# Calculated net spin moment per atom and density of states near the Fermi level of sheets that contain molybdenum

Here we collect 6 sheets that contain molybdenum together with their net spin moment per atom and density of states near the Fermi level. Every value was calculated with PBEsol, using GPAW.

| crystal | net moment per atom (μB) | DOS within 0.2 eV of the Fermi level (states/eV per atom) |
|---|---|---|
| CrMoGe2Te6 | 0.587 | 0.32 |
| MoGeTe3 | 0.478 | 0.56 |
| Hf2MoSnS8 | 0.054 | 0.41 |
| ZrTaMoS6 | 0.000 | 0.57 |
| ZrTaMoTe6 | 0.000 | 0.60 |
| ZrTaMoSe6 | 0.000 | 0.57 |

MoGeTe3 and ZrTaMoS6 have nearly the same density of states near the Fermi level, 0.56 states/eV per atom and 0.57 states/eV per atom, but clearly different net spin moments per atom: 0.478 μB and 0.000 μB. On the whole, the net spin moment per atom is smaller where the density of states near the Fermi level is higher, although this is a tendency and not a strict rule. One exception: MoGeTe3 has a higher density of states near the Fermi level than Hf2MoSnS8 (0.56 states/eV per atom against 0.41 states/eV per atom), while its net spin moment per atom is larger (0.478 μB against 0.054 μB).